Listed below are the lattice parameter a and Fermi velocity of 11 crystals with the half-Heusler structure, as obtained from calculations at the PBE level with VASP. The mean atomic mass is determined by the formula of each crystal and is therefore independent of the calculations.

<table>
<tr><th>crystal</th><th>a (Å)</th><th>mean Fermi velocity (×10⁵ m/s)</th><th>mean atomic mass (u)</th></tr>
<tr><td>KInPd</td><td>7.0449</td><td>4.93</td><td>86.78</td></tr>
<tr><td>NiSiGe</td><td>5.6090</td><td>7.73</td><td>53.14</td></tr>
<tr><td>LiMgCd</td><td>6.5099</td><td>9.10</td><td>47.88</td></tr>
<tr><td>LuAlAu</td><td>6.5175</td><td>2.53</td><td>132.97</td></tr>
<tr><td>HfRhSb</td><td>6.3919</td><td>1.91</td><td>134.39</td></tr>
<tr><td>NiCuPt</td><td>5.6414</td><td>1.76</td><td>105.77</td></tr>
<tr><td>ScInGe</td><td>6.7151</td><td>4.17</td><td>77.47</td></tr>
<tr><td>MgAlAu</td><td>6.2386</td><td>10.08</td><td>82.75</td></tr>
<tr><td>HfRuSb</td><td>6.3609</td><td>4.22</td><td>133.77</td></tr>
<tr><td>PtGeAs</td><td>6.1211</td><td>7.60</td><td>114.21</td></tr>
<tr><td>YInPd</td><td>6.6862</td><td>2.65</td><td>103.38</td></tr>
</table>

No consistent tendency in the lattice parameter a can be read from the Fermi velocity for this set of crystals.